This memo covers 15 films that contain tantalum. Their density of states near the Fermi level and work function were calculated with CP2K 2026.2 using PBEsol, and the results are tabulated below. Before these calculations, all structures had been relaxed using r2SCAN.

```json
[
  {"crystal": "HfTa2NbC4(010)", "crystal structure": "C2/m", "film": "7.9 Å", "DOS within 0.2 eV of the Fermi level (states/eV per atom)": 0.36, "work function (eV)": 4.0},
  {"crystal": "Ta3WN4(100)", "crystal structure": "Imm2", "film": "5.8 Å", "DOS within 0.2 eV of the Fermi level (states/eV per atom)": 0.53, "work function (eV)": 4.6},
  {"crystal": "TaMoO4(100)", "crystal structure": "Cmmm", "film": "3.5 Å", "DOS within 0.2 eV of the Fermi level (states/eV per atom)": 0.74, "work function (eV)": 6.2},
  {"crystal": "Ta8W(100)", "crystal structure": "I4/mmm", "film": "19.6 Å", "DOS within 0.2 eV of the Fermi level (states/eV per atom)": 0.97, "work function (eV)": 3.9},
  {"crystal": "Ta2Ni3(110)", "crystal structure": "P4/nmm", "film": "8.9 Å", "DOS within 0.2 eV of the Fermi level (states/eV per atom)": 0.63, "work function (eV)": 4.9},
  {"crystal": "TaGe2(0001)", "crystal structure": "P6_222", "film": "6.7 Å", "DOS within 0.2 eV of the Fermi level (states/eV per atom)": 0.90, "work function (eV)": 4.4},
  {"crystal": "TiTaSi2Ge2(110)", "crystal structure": "F222", "film": "8.5 Å", "DOS within 0.2 eV of the Fermi level (states/eV per atom)": 0.62, "work function (eV)": 4.3},
  {"crystal": "TaC(110)", "crystal structure": "zinc blende", "film": "10.2 Å", "DOS within 0.2 eV of the Fermi level (states/eV per atom)": 0.40, "work function (eV)": 4.1},
  {"crystal": "Ta6Nb(100)", "crystal structure": "C2/m", "film": "15.4 Å", "DOS within 0.2 eV of the Fermi level (states/eV per atom)": 1.28, "work function (eV)": 4.3},
  {"crystal": "TaSi2(11-20)", "crystal structure": "P6_222", "film": "4.0 Å", "DOS within 0.2 eV of the Fermi level (states/eV per atom)": 0.59, "work function (eV)": 4.9},
  {"crystal": "Ta2MoCN2(010)", "crystal structure": "Amm2", "film": "4.5 Å", "DOS within 0.2 eV of the Fermi level (states/eV per atom)": 0.92, "work function (eV)": 4.5},
  {"crystal": "TaMoCN(11-20)", "crystal structure": "P-6m2", "film": "5.8 Å", "DOS within 0.2 eV of the Fermi level (states/eV per atom)": 0.52, "work function (eV)": 4.0},
  {"crystal": "Ta2C(10-10)", "crystal structure": "CdI2 type", "film": "8.0 Å", "DOS within 0.2 eV of the Fermi level (states/eV per atom)": 0.85, "work function (eV)": 3.8},
  {"crystal": "Ta2WMo2(010)", "crystal structure": "Fmmm", "film": "4.6 Å", "DOS within 0.2 eV of the Fermi level (states/eV per atom)": 1.22, "work function (eV)": 4.8},
  {"crystal": "TaW(110)", "crystal structure": "Cmme", "film": "5.2 Å", "DOS within 0.2 eV of the Fermi level (states/eV per atom)": 1.22, "work function (eV)": 4.3}
]
```

- Of the crystals listed, TaMoO4(100) has the largest work function (6.2 eV) and Ta2C(10-10) the smallest (3.8 eV).
- The work function shows no clear dependence on the density of states near the Fermi level in these results.
- For the 5 entries that contain carbon, the mean work function is 4.1 eV. The remaining entries have a mean of 4.7 eV.